The table holds calculated band gap and volume per atom of 13 crystals that contain bromine. Method: LAK. Program: VASP 6.6.1. The mean atomic mass comes from the formula, not from the calculations.

```
crystal                     mean atomic mass (u)  band gap (eV)  volume per atom (Å³)
CsRbSn2Br6 (P4/mmm)                         93.5           1.04                 40.81
CsCaBr3 (P6_3/mmc)                          82.5           4.87                 37.16
CsHgBr3 (cubic perovskite)                 114.6           0.00                 36.62
RbHgBr3 (cubic perovskite)                 105.2           0.00                 36.04
TlHgBr3 (cubic perovskite)                 128.9           0.00                 35.55
KBr (rock salt)                             59.5           5.06                 35.21
Sr2CaAsBr3 (P4/mmm)                         75.7           1.91                 33.91
CsCdBr2Cl (P4/mmm)                          88.1           1.99                 33.24
CdBr2 (fluorite)                            90.7           1.08                 29.13
AgBr (rock salt)                            93.9           1.63                 26.15
Ag3BrCl2 (P-6m2)                            79.1           1.55                 24.20
Li4Br3Cl (Pm-3m)                            37.9           6.59                 19.90
Li4BrCl3 (Pm-3m)                            26.8           7.32                 17.76
```

A larger band gap mostly goes with a lower mean atomic mass. Compare CsCaBr3 and Sr2CaAsBr3. For CsCaBr3, the band gap is 4.87 eV, for Sr2CaAsBr3 it is 1.91 eV. So the band gap of CsCaBr3 is larger. But the mean atomic mass of CsCaBr3, 82.5 u, is higher than that of Sr2CaAsBr3, 75.7 u. For the 3 crystals that contain mercury, the band gap averages 0.00 eV. For the remaining crystals it averages 3.30 eV.